Formation energy, density of states near the Fermi level and volume per atom of crystals that contain lead

For 11 crystals that contain lead, the formation energy, density of states near the Fermi level and volume per atom were calculated with PBEsol. The program used was the unnamed code. The table below shows the results. The column with the mean atomic mass was not calculated. It is obtained from the formula of each crystal.

| crystal | structure | mean atomic mass (u) | formation energy (eV/atom) | DOS within 0.2 eV of the Fermi level (states/eV per atom) | volume per atom (Å³) |
|---|---|---|---|---|---|
| Ca3Li3CdPb | R-3m | 57.58 | −0.144 | 0.77 | 26.9 |
| Si5Sn2Pb | Cmm2 | 73.13 | 0.227 | 0.09 | 25.4 |
| FeCo2Pb | Heusler | 95.23 | 0.348 | 1.36 | 13.6 |
| Si5Pb3 | Pmm2 | 95.25 | 0.356 | 0.28 | 26.6 |
| ZnPbSeS | P4/mmm | 95.90 | −0.296 | 0.20 | 22.7 |
| ZnCoPb2Se4 | P4/mmm | 106.82 | −0.106 | 0.59 | 27.5 |
| Ge5Pb3 | R3m | 123.09 | 0.203 | 0.37 | 27.8 |
| GePb | NiAs type | 139.91 | 0.284 | 0.53 | 25.6 |
| GePb | zinc blende | 139.91 | 0.283 | 0.17 | 31.6 |
| HgSnPb2Te4 | P2/m | 155.51 | −0.250 | 0.26 | 31.1 |
| Pb3Sb | Pmmm | 185.84 | 0.019 | 0.57 | 29.4 |

The table shows a tendency for the volume per atom to increase with the mean atomic mass. Some crystals do not fit this tendency. The tendency does not hold for ZnPbSeS and Ca3Li3CdPb. For ZnPbSeS, the mean atomic mass is 95.90 u and the volume per atom is 22.7 Å³. For Ca3Li3CdPb, they are 57.58 u and 26.9 Å³. So ZnPbSeS has the higher mean atomic mass but the smaller volume per atom. GePb (zinc blende) has the largest volume per atom, 31.6 Å³. FeCo2Pb has the smallest, 13.6 Å³. For FeCo2Pb and ZnPbSeS, the mean atomic mass is 95.23 u and 95.90 u, respectively, which is nearly the same. The volume per atom is 13.6 Å³ and 22.7 Å³, which is clearly different.